Computed minimum direct gap and electron affinity for films that contain lithium

The following table gives minimum direct gap and electron affinity for 6 films that contain lithium. The values were obtained from LDA calculations performed with Quantum ESPRESSO. The geometries were not optimised in these runs but taken from relaxations performed with PBE.

\begin{tabular}{lrrrr}
\hline
crystal & crystal structure & film & minimum direct gap (eV) & electron affinity (eV) \\
\hline
LiCl(10-10) & wurtzite & 6.8 Å & 5.611 & 2.15 \\
Li2CO3(001) & C2/c & 11.5 Å & 5.133 & 1.35 \\
Li4SeS(11-20) & R-3m & 4.2 Å & 3.213 & 2.25 \\
LiNbO3(11-20) & R3c & 10.4 Å & 3.094 & 3.90 \\
LiBeAs(100) & P4/nmm & 11.3 Å & 1.616 & 3.24 \\
LiBC5(010) & – & 12 Å, C at the surface & 1.123 & 5.25 \\
\hline
\end{tabular}

A larger electron affinity is, for the most part, accompanied by a smaller minimum direct gap. LiCl(10-10) and Li2CO3(001) run against this tendency. The electron affinity of LiCl(10-10) is larger (2.15 eV against 1.35 eV), yet its minimum direct gap is larger (5.611 eV against 5.133 eV).